The maximum atomic spin moments shown here for 8 crystals of three elements are calculated values. VASP was used, with SCAN as the method. The crystal structures had been relaxed with PBEsol before these calculations. The mean atomic mass column is obtained from the formula alone, not from the calculations.

| crystal | max. spin moment of an atom (μB) | mean atomic mass (u) |
|---|---|---|
| VWO5 (Amm2) | 0.91 | 45.0 |
| K3MoBr6 (Fm-3m) | 2.47 | 69.3 |
| Fe6CoNi (Amm2) | 2.84 | 56.6 |
| Sr3Ru2O7 (I4/mmm) | 1.32 | 48.1 |
| MnCoP4 (P2/m) | 0.67 | 39.6 |
| Fe5Co2Ni3 (P2/m) | 2.80 | 57.3 |
| Mn2Ni5Pt (Pmmm) | 3.63 | 74.8 |
| Nb3VO8 (C2/m) | 2.04 | 38.1 |

When the crystals are compared by mean atomic mass, those with the higher values are mostly found to have a larger maximum atomic spin moment too. VWO5 and Nb3VO8 go against this. Although the mean atomic mass of VWO5 (45.0 u) is higher than that of Nb3VO8 (38.1 u), a smaller maximum atomic spin moment is obtained for VWO5: 0.91 μB against 2.04 μB. A further exception is seen for K3MoBr6 and Fe6CoNi, where K3MoBr6 has the higher mean atomic mass (69.3 u vs. 56.6 u) while its maximum atomic spin moment, 2.47 μB, is smaller than that of Fe6CoNi, 2.84 μB. The mean maximum atomic spin moment is 3.09 μB for the 3 crystals that contain nickel and 1.48 μB for all others. Of all crystals in the table, MnCoP4 has the smallest maximum atomic spin moment (0.67 μB) and Mn2Ni5Pt the largest (3.63 μB).